We calculated density and mean nearest-neighbour distance for 15 crystals of space group R32 with SevenNet-l3i5+D3(BJ), using SevenNet 0.13.0. The table gives the results. The mean atomic mass column follows directly from each formula and was not calculated.

| crystal | mean atomic mass (u) | density (g/cm³) | mean nearest-neighbour distance (Å) |
|---|---|---|---|
| TiO2 | 26.62 | 1.91 | 1.824 |
| GeO2 | 34.88 | 3.05 | 1.754 |
| SrAl2SnO6 | 35.63 | 5.64 | 1.969 |
| LaYAl2O6 | 37.78 | 5.92 | 1.992 |
| LaYSc2O6 | 41.37 | 5.31 | 2.124 |
| ScInO3 | 41.55 | 5.57 | 2.106 |
| ZrAl2PbO6 | 44.84 | 7.12 | 1.975 |
| LuYSc2O6 | 44.98 | 6.04 | 2.096 |
| LaLuAl2O6 | 46.38 | 7.39 | 1.978 |
| GaInO3 | 46.51 | 6.74 | 2.046 |
| NaLiTa2O6 | 48.78 | 7.12 | 2.025 |
| SnO2 | 50.24 | 3.11 | 1.960 |
| NaLiTa2S6 | 58.42 | 4.91 | 2.427 |
| SrSnBi2O6 | 72.03 | 7.22 | 2.142 |
| NaLiTa2Se6 | 86.57 | 6.26 | 2.551 |

Of the crystals listed, NaLiTa2Se6 has the largest mean nearest-neighbour distance (2.551 Å) and GeO2 the smallest mean nearest-neighbour distance (1.754 Å). The mean nearest-neighbour distance and the mean atomic mass largely follow each other: a larger mean nearest-neighbour distance usually comes with a higher mean atomic mass.

An exception: the mean nearest-neighbour distance of LaYSc2O6 is larger than that of SnO2 (2.124 Å against 1.960 Å), whereas its mean atomic mass is lower (41.37 u against 50.24 u). For LaYSc2O6 and SrSnBi2O6, the mean nearest-neighbour distance is nearly equal (2.124 Å, 2.142 Å), whereas the mean atomic mass is clearly not (41.37 u, 72.03 u).